# Crystals of space group P31m, lattice parameter a and effective electron mass

This entry lists 12 crystals of space group P31m together with their lattice parameter a and effective electron mass, which I obtained from r2SCAN+D3(BJ)-ATM calculations in the unnamed code.

| crystal | a (Å) | electron mass (mₑ) |
|---|---|---|
| Al6As5P | 6.8722 | 0.31 |
| GeSn2Se3S3 | 6.3532 | 0.39 |
| Ge2SnSe3S3 | 6.2133 | 0.36 |
| ScIn5N6 | 6.1177 | 0.15 |
| GaIn5N6 | 6.0245 | 0.04 |
| AlIn5N6 | 5.9949 | 0.08 |
| In5BN6 | 5.8480 | 0.07 |
| MgZn2Cd3O6 | 5.8396 | 0.17 |
| MgZn3Cd2O6 | 5.8015 | 0.20 |
| Sc3Al3In5BN12 | 5.7757 | 0.21 |
| Mg2Zn3CdO6 | 5.7267 | 0.25 |
| MgZn2Si3N6 | 5.2668 | 0.28 |

Knowing the lattice parameter a of a crystal in this table tells me little about its effective electron mass. I get a mean lattice parameter a of 5.6586 Å for the 4 crystals that contain zinc and 6.1499 Å for the remaining ones.